**Gap between filled and empty levels and maximum atomic spin moment of point defects in crystals that contain calcium**

This table contains calculated values of the gap between filled and empty levels and maximum atomic spin moment for 6 point defects in crystals that contain calcium. The calculations were made with LDA in SIESTA. Relaxation of the crystal structures had been carried out with PBE in advance.

\begin{tabular}{lrrrr}
\hline
crystal & crystal structure & defect & gap between filled and empty levels (eV) & max. spin moment of an atom (μB) \\
\hline
Ca2NCl & P-3m1 & C-doped, cell of 36 atoms & 0.20 & 0.58 \\
CaMg2S3O12 & P6\_3/m & Li-doped, cell of 36 atoms & 0.00 & 0.06 \\
CaCuF4 & I4/mcm & H interstitial, cell of 25 atoms & 0.02 & 0.60 \\
CaMgAsBr & Pmm2 & Mg vacancy, cell of 31 atoms & 0.04 & 0.70 \\
CaClF & P4/nmm & Cl interstitial, cell of 49 atoms & 0.00 & 0.37 \\
CaMnBiAs & I4/mmm & Ni-doped, +3\% biaxial strain in the (001) plane, cell of 40 atoms & 0.00 & 3.48 \\
\hline
\end{tabular}

The largest maximum atomic spin moment in the table is found for Ni-doped CaMnBiAs (3.48 μB), the smallest for Li-doped CaMg2S3O12 (0.06 μB). No systematic connection between the gap between filled and empty levels and the maximum atomic spin moment can be made out from the values listed.